A table of band gap and ionisation energy for films with (010) faces

Below are the band gap and ionisation energy of 11 films with (010) faces. All values were calculated with HSE06 in VASP 6.6.1. Before these calculations, the structures were relaxed with a different method, r2SCAN.

```
crystal        crystal structure    film  band gap (eV)  ionisation energy (eV)
CuAgS(010)                  Cmcm  10.1 Å           1.30                    5.53
Cu2SiSe3(010)                 Cc  17.4 Å           1.18                    5.74
GeSn2N4(010)              P2_1/m   8.3 Å           1.08                    6.35
Si2GeN4(010)              P2_1/m   5.9 Å           2.91                    6.95
YCN(010)                    C2/m   3.7 Å           0.68                    4.57
BaNiF4(010)               Cmc2_1  14.4 Å           5.37                    8.13
AlGa3PN3(010)                 Cm   6.7 Å           2.67                    5.94
TiO2(010)                   Pbca  13.8 Å           3.84                    8.79
V2CdO6(010)                 C2/m   5.4 Å           4.16                    8.66
Sc5GaN6(010)                C2/m  14.1 Å           1.63                    3.89
OsP2(010)                   Pnnm  14.7 Å           1.24                    5.91
```

Among these crystals, the band gap is largest for BaNiF4(010) (5.37 eV) and smallest for YCN(010) (0.68 eV). Crystals with a larger band gap mostly have a higher ionisation energy as well. Compared with GeSn2N4(010), Sc5GaN6(010) has a larger band gap (1.63 eV against 1.08 eV) but a lower ionisation energy (3.89 eV against 6.35 eV), which runs against the trend.